Listed here are 13 films with (10-11) faces together with their band gap and ionisation energy, which were computed with PBE using the unnamed plane-wave code.

| crystal | crystal structure | film | band gap (eV) | ionisation energy (eV) |
|---|---|---|---|---|
| Ca2Zn3SnSb4(10-11) | – | 14 Å, Sn at the surface | 0.4 | 3.678 |
| Ca2Zn3CdSb4(10-11) | – | 14 Å, Cd at the surface | 0.4 | 3.905 |
| TiNiO3(10-11) | R-3 | 8.4 Å | 0.4 | 5.785 |
| Ca2MgZn3Sb4(10-11) | – | 14 Å, Mg at the surface | 0.5 | 3.491 |
| CaZn2Sb2(10-11) | P-3m1 | 6.9 Å | 0.6 | 4.260 |
| Li2Nb2SeO5(10-11) | – | 9 Å, Se at the surface | 2.1 | 6.641 |
| Na2Nb2SeO5(10-11) | – | 9 Å, Se at the surface | 2.5 | 6.216 |
| Li2Nb2SO5(10-11) | – | 9 Å, S at the surface | 2.5 | 6.976 |
| TiO2(10-11) | P3_121 | 3.9 Å | 2.6 | 7.421 |
| Na2Nb2SO5(10-11) | – | 9 Å, S at the surface | 2.8 | 6.372 |
| Al2O3(10-11) | R-3c | 9.9 Å | 3.6 | 7.090 |
| LiNbO3(10-11) | R-3 | 8.7 Å | 3.7 | 7.316 |
| NaNbO3(10-11) | R-3 | 13.4 Å | 3.9 | 6.499 |

There is a general tendency for the band gap to be larger in crystals whose ionisation energy is higher. The tendency does not hold for every pair. TiO2(10-11) has the higher ionisation energy (7.421 eV against 6.499 eV for NaNbO3(10-11)), yet its band gap of 2.6 eV is smaller than that of NaNbO3(10-11), at 3.9 eV.